The density and volume per atom below are computed values. We got them with MACE-MPA-0+D3(BJ) in MACE 0.3.16, for 12 crystals of two elements. Everything is calculated except the mean atomic mass. That one you read off the formula.

```
crystal    structure  density (g/cm³)  mean atomic mass (u)  volume per atom (Å³)
SnO2          P6_222            3.704                 50.24                22.522
SrSe       rock salt            4.599                 83.30                30.075
GaS             R-3m            3.830                 50.89                22.065
AsSe           P-3m1            5.660                 76.95                22.573
SnCl4         I4/mmm            3.241                 52.10                26.695
MgCl2           R-3m            2.408                 31.74                21.885
ZnTe     zinc blende            5.596                 96.49                28.631
In2S3       I4_1/amd            4.585                 65.16                23.601
MgO            Pm-3n            2.300                 20.15                14.551
GeN2            Pa-3            6.355                 33.55                 8.766
SrSi2         P4_132            3.547                 47.93                22.441
B2O3          P3_121            2.458                 13.92                 9.405
```

Which crystal has the highest density? That's GeN2, at 6.355 g/cm³. The lowest belongs to MgO, at 2.300 g/cm³. Put the mean atomic mass next to the density. Mostly, when one goes up, so does the other. The trend isn't perfect. Compare SnCl4 with GeN2. Mean atomic mass: 52.10 u and 33.55 u. Density: 3.241 g/cm³ and 6.355 g/cm³. So SnCl4 has the higher mean atomic mass, but its density is lower. Density is mean atomic mass divided by volume per atom. SnCl4 has the heavier atoms. But its atoms take 26.695 Å³ each, and those of GeN2 take 8.766 Å³. The extra room more than makes up for the mass. That is why SnCl4 is less dense.